A table of crystals of space group Pmm2 that contain tin: shear modulus, transverse speed of sound and lattice parameter c

For each of 12 crystals of space group Pmm2 that contain tin, the table gives the shear modulus, transverse speed of sound and lattice parameter c, computed with PBEsol using the VASP 6.6.1 code.

```
crystal	shear modulus (GPa)	transverse speed of sound (km/s)	c (Å)
HgSnTeSe	17	1.4	4.38
CdSnTeSe	20	1.8	4.43
SnPbSeS	25	1.9	4.28
CuAg5Sn2	28	1.7	5.10
ZnAg6Sn	28	1.7	5.01
NiAg5Sn2	31	1.8	5.15
Ag3Pd3Sn2	33	1.7	4.97
SiGe2Sn	40	2.9	5.85
Si7Sn	54	4.2	5.57
BaHf2SnO6	74	3.0	4.15
SrSn2PbO6	78	3.2	4.10
BaSn2PbO6	83	3.2	4.12
```

As a loose trend, the transverse speed of sound is higher in those crystals whose shear modulus is higher. One pair that breaks the pattern is Ag3Pd3Sn2 and SnPbSeS. Although Ag3Pd3Sn2 has a higher shear modulus (33 GPa, compared with 25 GPa for SnPbSeS), its transverse speed of sound is lower (1.7 km/s, compared with 1.9 km/s). Averaged over the 3 crystals that contain oxygen, the shear modulus is 78 GPa. For the others, it is 31 GPa.